Below, 12 crystals of four elements are listed together with their minimum optical phonon frequency and mean nearest-neighbour distance, which were obtained from MACE-MPA-0 calculations in MACE.

```
crystal,structure,min. optical phonon at Γ (cm⁻¹),mean nearest-neighbour distance (Å)
Ga4Sb2AsP,Ama2,49.0,2.46
Ta6MnCoC8,C2/m,78.9,1.87
La2GePbO6,I4/m,-186.7,2.07
Ba2ScAl3O8,P3,-39.2,1.94
Ca2SnPbO6,Pmm2,-57.4,2.11
Li2NbSbO6,P4/mmm,-220.9,2.11
ZnGa2SnO6,P-6m2,-49.0,2.01
In5Sb3AsP,R3m,26.1,2.72
Sr3ZrTi2O9,P4/mmm,-212.5,2.14
Zr2TiNbO8,C222,-65.2,2.05
ZrTi2PtSi4,Pm,73.7,2.49
Cd2SiSnO6,Fm-3m,-275.4,1.99
```

In this set, the minimum optical phonon frequency and the mean nearest-neighbour distance appear to be unrelated. Of all entries, In5Sb3AsP has the largest mean nearest-neighbour distance, at 2.72 Å, while Ta6MnCoC8 has the smallest, at 1.87 Å. In the table of phonon frequencies, imaginary modes are listed as negative numbers. Where such a mode appears, the structure is not stable in the form in which it was computed.